Results for crystals of space group P3m1: minimum direct gap and lattice parameter a

The table below lists the minimum direct gap and lattice parameter a of 6 crystals of space group P3m1, calculated with r2SCAN+D3(BJ)+SOC in the unnamed plane-wave code.

| crystal | minimum direct gap (eV) | a (Å) |
|---|---|---|
| MgZn3Te2Se2 | 0.75 | 4.1784 |
| Al4TeSeS2 | 1.46 | 3.7380 |
| Zn3CdTe2Se2 | 0.17 | 4.1951 |
| Hf2Se3S | 1.38 | 3.7187 |
| Ga4TeSeS2 | 0.55 | 3.7561 |
| In4TeSeS2 | 0.32 | 4.0237 |

At the upper end of the lattice parameter a values is Zn3CdTe2Se2 with 4.1951 Å. At the lower end is Hf2Se3S with 3.7187 Å. As a rule, though not without exceptions, a larger minimum direct gap goes together with a smaller lattice parameter a in this table. Compare MgZn3Te2Se2 with Ga4TeSeS2. The minimum direct gap is 0.75 eV for MgZn3Te2Se2 and 0.55 eV for Ga4TeSeS2, so it is larger for MgZn3Te2Se2, yet the lattice parameter a of MgZn3Te2Se2, 4.1784 Å, is larger than the 3.7561 Å of Ga4TeSeS2.